Point defects in crystals that contain carbon: calculated distance to the site's neighbours and change in volume per atom

In the table, calculated values of the distance to the site's neighbours and change in volume per atom are given for 9 point defects in crystals that contain carbon. The calculations were performed with VASP at the r2SCAN+rVV10 level.

```
crystal    crystal structure                      defect  mean distance to neighbours (Å)  change in volume (%)
HgCN2                 P2_1/c                      25% Zn                             2.07                 -7.83
SiGe2C                    Cm                      25% Ga                             2.22                 -2.81
NbWSiC                  Pmm2                       25% N                             2.20                 -0.75
TaNbC2                 P-6m2                       25% O                             2.18                 -0.70
Ti2Te2C               I4/mmm  Sb-doped, cell of 25 atoms                             2.84                 -0.34
TaSi5C6                 P3m1  Ga-doped, cell of 48 atoms                             2.00                  0.83
Nb2W3C2N3              P-6m2   P-doped, cell of 40 atoms                             2.34                  2.05
Zr2HfCN2               P-3m1   S-doped, cell of 24 atoms                             2.47                  2.95
C                       R-3m                     6.25% S                             1.70                  7.92
```

Within this table, the distance to the site's neighbours shows no recognisable trend with the change in volume per atom. The change in volume per atom ranges from -7.83 % for HgCN2 with 25% Zn to 7.92 % for C with 6.25% S.